Table of density of states near the Fermi level and work function for films with (100) faces

Listed below are 15 films with (100) faces with their density of states near the Fermi level and work function. All values were calculated with PBE in Quantum ESPRESSO. All structures used here had first been relaxed with PBEsol.

\begin{tabular}{lrrrr}
\hline
crystal & crystal structure & film & DOS within 0.2 eV of the Fermi level (states/eV per atom) & work function (eV) \\
\hline
PdPtW(100) & Imm2 & 4.1 Å & 0.97 & 4.867 \\
TiMo5(100) & P2/m & 10.9 Å & 0.88 & 3.856 \\
W2Mo3(100) & C2/m & 10.5 Å & 0.83 & 4.100 \\
Zr3Hf2Ta5N5(100) & – & 8 Å, Hf at the surface & 0.82 & 3.922 \\
NbRuO4(100) & Cmmm & 9.7 Å & 0.80 & 4.676 \\
WMoSi2As2(100) & – & 8 Å, As at the surface & 0.72 & 4.725 \\
Ir5Se2O8(100) & – & 11 Å, Se at the surface & 0.68 & 4.928 \\
TiIrSi2(100) & P2\_1/m & 9.2 Å & 0.66 & 3.998 \\
WP2(100) & Cmc2\_1 & 9.5 Å & 0.59 & 4.784 \\
WSiGe(100) & I4mm & 9.8 Å & 0.57 & 4.819 \\
TaWSi4(100) & Cmmm & 9.1 Å & 0.52 & 4.231 \\
NbVO4(100) & I-4m2 & 7.7 Å & 0.50 & 4.353 \\
NbAl2Ru(100) & I-4m2 & 7.9 Å & 0.41 & 4.352 \\
BaPd2As2(100) & I4/mmm & 8.9 Å & 0.39 & 3.615 \\
PdPtSi2(100) & Pmn2\_1 & 7.1 Å & 0.38 & 4.806 \\
\hline
\end{tabular}

The largest work function in the table is found for Ir5Se2O8(100) (4.928 eV), and the smallest for BaPd2As2(100) (3.615 eV). No clear relation between the density of states near the Fermi level and the work function can be seen in this table.